This table holds band gaps for 8 crystals of two elements. The values come from G0W0@PBE calculations run in ABINIT 10.8.3. The geometries were taken from an earlier relaxation with PBE. Mean atomic masses are listed for reference. They follow from the formula alone.

| crystal | mean atomic mass (u) | band gap (eV) |
|---|---|---|
| FeS2 (Pnnm) | 40.0 | 0.5 |
| Au2S (Pn-3m) | 142.0 | 2.9 |
| HfO2 (P4_2/mnm) | 70.2 | 5.7 |
| ZnF2 (fluorite) | 34.5 | 5.8 |
| CsCl (CsCl type) | 84.2 | 7.5 |
| NaCl (rock salt) | 29.2 | 8.0 |
| SiO2 (Fd-3m) | 20.0 | 8.4 |
| SiO2 (I-42d) | 20.0 | 8.7 |

In most pairs, the crystal with the higher mean atomic mass has the smaller band gap. The tendency does not hold for CsCl and FeS2. The mean atomic mass of CsCl is higher, at 84.2 u against 40.0 u, but its band gap is larger: 7.5 eV against 0.5 eV. SiO2 (I-42d) tops the table in band gap with 8.7 eV, while FeS2 comes last with 0.5 eV.